## Calculated mean nearest-neighbour distance and density for crystals that contain aluminium

The table lists the mean nearest-neighbour distance and density of 6 crystals that contain aluminium, calculated with AM05+SOC in VASP. Unlike the other columns, the mean atomic mass is taken from the formula.

| crystal | structure | mean nearest-neighbour distance (Å) | mean atomic mass (u) | density (g/cm³) |
|---|---|---|---|---|
| Al2PtMo | P4/mmm | 2.6629 | 86 | 9.95 |
| Al2PtRu | P4/mmm | 2.5979 | 88 | 10.79 |
| AlIr | CsCl type | 2.5871 | 110 | 13.65 |
| AlNi | CsCl type | 2.4790 | 43 | 6.07 |
| AlIn3N4 | P-43m | 2.0079 | 53 | 6.30 |
| AlB3N4 | P-43m | 1.6361 | 14 | 3.44 |

Crystals with a higher density mostly have a larger mean nearest-neighbour distance as well. AlIr and Al2PtMo are an exception. With 13.65 g/cm³ against 9.95 g/cm³, AlIr has the higher density, yet its mean nearest-neighbour distance of 2.5871 Å is smaller than the 2.6629 Å of Al2PtMo. The mean nearest-neighbour distance ranges from 1.6361 Å for AlB3N4 to 2.6629 Å for Al2PtMo.